The following table contains the calculated c-axis product of resistivity and mean free path, basal-plane Drude plasma energy and formation energy for 9 crystals of space group P3m1 that contain copper. All values were obtained with PBE in VASP.

| crystal | c-axis product of resistivity and mean free path (×10⁻¹⁶ Ω m²) | basal-plane Drude plasma energy (eV) | formation energy (eV/atom) |
|---|---|---|---|
| InCo2Cu | 13.5 | 5.63 | 0.3714 |
| GaCu | 10.2 | 8.12 | 0.0338 |
| In3CoCu | 25.9 | 4.48 | 0.0146 |
| CuAuSnBi | 13.0 | 7.67 | -0.0462 |
| InCuAuSn | 12.1 | 7.63 | -0.1261 |
| Ga3CoCu | 25.9 | 4.99 | -0.2232 |
| CuAuPd3Sn | 14.6 | 5.98 | -0.2996 |
| AlCuPt | 8.1 | 6.49 | -0.3552 |
| Al3CoCu | 24.5 | 5.03 | -0.4020 |

In this set of crystals, the formation energy varied without any apparent dependence on the basal-plane Drude plasma energy. Among these crystals, the formation energy reached its maximum of 0.3714 eV/atom for InCo2Cu and its minimum of -0.4020 eV/atom for Al3CoCu.